Listed are 18 zinc-doped crystals and their change in volume per atom, substitution energy and distance to the site's neighbours. The calculations used r2SCAN and were carried out in the unnamed code.

```
crystal    crystal structure                                                                defect  change in volume (%)  substitution energy (eV)  mean distance to neighbours (Å)
GaB2Sb2As               P3m1                                            Zn-doped, cell of 24 atoms                  2.87                     −2.03                             2.46
YPt2Ge2                 Cmme                                            Zn-doped, cell of 30 atoms                 −0.15                     −0.34                             2.55
Li5Al4                  C2/m                                            Zn-doped, cell of 72 atoms                 −0.42                     −0.10                             2.90
LiMg7                  P-6m2  Zn-doped, +0.5% biaxial strain in the (0001) plane, cell of 24 atoms                 −1.11                      0.09                             3.10
TiPt3Si4                  Pm                                            Zn-doped, cell of 32 atoms                  0.35                      0.25                             2.67
ThRhSi3                 I4mm                                            Zn-doped, cell of 25 atoms                  0.49                      0.26                             2.55
TiAl4Mo                 Amm2                                            Zn-doped, cell of 36 atoms                 −0.25                      0.30                             2.80
Ga5InAs6                P3m1                                            Zn-doped, cell of 48 atoms                 −0.32                      0.61                             2.45
GaInSe3                  R32                                            Zn-doped, cell of 30 atoms                  0.06                      0.71                             2.67
Th2Ga                 I4/mcm                                            Zn-doped, cell of 24 atoms                 −0.41                      0.80                             3.14
Sc6InCd                P-6m2                                            Zn-doped, cell of 48 atoms                 −0.73                      0.92                             3.13
AlPt2                   Pnma                                            Zn-doped, cell of 24 atoms                 −0.04                      1.33                             2.69
ThIr                    Cmcm                                            Zn-doped, cell of 24 atoms                  0.88                      1.59                             3.06
MgGa2GeN4                I-4                                            Zn-doped, cell of 40 atoms                  0.33                      2.56                             2.00
SiB3                    Imma                                            Zn-doped, cell of 64 atoms                  1.59                      3.63                             2.07
Al3InN4                 P3m1                                            Zn-doped, cell of 32 atoms                  0.89                      4.46                             2.02
AlAgO2                  R-3m                                            Zn-doped, cell of 28 atoms                  1.32                      5.65                             2.06
MgAl2O4               spinel                                            Zn-doped, cell of 56 atoms                  0.87                      6.40                             2.04
```

In most pairs of crystals, the one with the larger change in volume per atom has the smaller distance to the site's neighbours. Zn-doped ThIr and Zn-doped Ga5InAs6 go against this. Although Zn-doped ThIr has the larger change in volume per atom of the two (0.88 % and −0.32 %), its distance to the site's neighbours of 3.06 Å is larger than the 2.45 Å of Zn-doped Ga5InAs6. With 0.88 % and 0.87 %, Zn-doped ThIr and Zn-doped MgAl2O4 have almost equal changes in volume per atom. Their distances to the site's neighbours, 3.06 Å and 2.04 Å, are clearly apart. The distance to the site's neighbours is largest for Zn-doped Th2Ga, at 3.14 Å, and smallest for Zn-doped MgGa2GeN4, at 2.00 Å. Taken as a group, the 3 crystals that contain thorium have a mean distance to the site's neighbours of 2.92 Å. The remaining crystals have a mean of 2.51 Å.

Each defect is neutral, and its energy assumes that atoms are exchanged with the pure elements.